The table lists the change in volume per atom and distance to the site's neighbours of 13 point defects in crystals that contain germanium. All values were calculated with MACE-MPA-0+D3(BJ) in MACE 0.3.16.

```
crystal     crystal structure                      defect  change in volume (%)  mean distance to neighbours (Å)
Si2GeO6                    C2                      25% Ga                  4.52                           1.8413
GeC                      P3m1   P-doped, cell of 30 atoms                  3.50                           2.2500
SiGe                 wurtzite                    12.5% In                  3.42                           2.5770
Mg3ZnGe2O8               R-3m  In-doped, cell of 28 atoms                  3.38                           2.0347
GeS2                 P4_2/nmc  Sn-doped, cell of 24 atoms                  2.44                           2.4141
CdGeP2                  I-42d  Sn-doped, cell of 32 atoms                  1.66                           2.5109
ZnGeN2                    R3m  Ag-doped, cell of 28 atoms                  1.14                           2.1705
Ge3N4                   Fd-3m                     6.25% C                  0.82                           1.9462
GeP                      C2/m  Al-doped, cell of 36 atoms                  0.28                           2.4288
Si2GeC                  I-42d  As-doped, cell of 32 atoms                  0.01                           2.3861
Si2Ge3SnN8                 Pm  Al-doped, cell of 28 atoms                 −0.62                           1.8595
RuGe                    P2_13   P-doped, cell of 32 atoms                 −0.81                           2.7625
Si6GeC5                    R3   P-doped, cell of 48 atoms                 −1.23                           2.1884
```

- In this set, the change in volume per atom does not follow the distance to the site's neighbours in any clear way.
- The distance to the site's neighbours hardly separates Si2GeO6 with 25% Ga (1.8413 Å) from Al-doped Si2Ge3SnN8 (1.8595 Å). The change in volume per atom does, with 4.52 % against −0.62 %.
- The largest distance to the site's neighbours here is 2.7625 Å, for P-doped RuGe. The smallest is 1.8413 Å, for Si2GeO6 with 25% Ga.
- The mean distance to the site's neighbours is 1.9921 Å for the 3 crystals that contain nitrogen. It is 2.3394 Å for the remaining ones.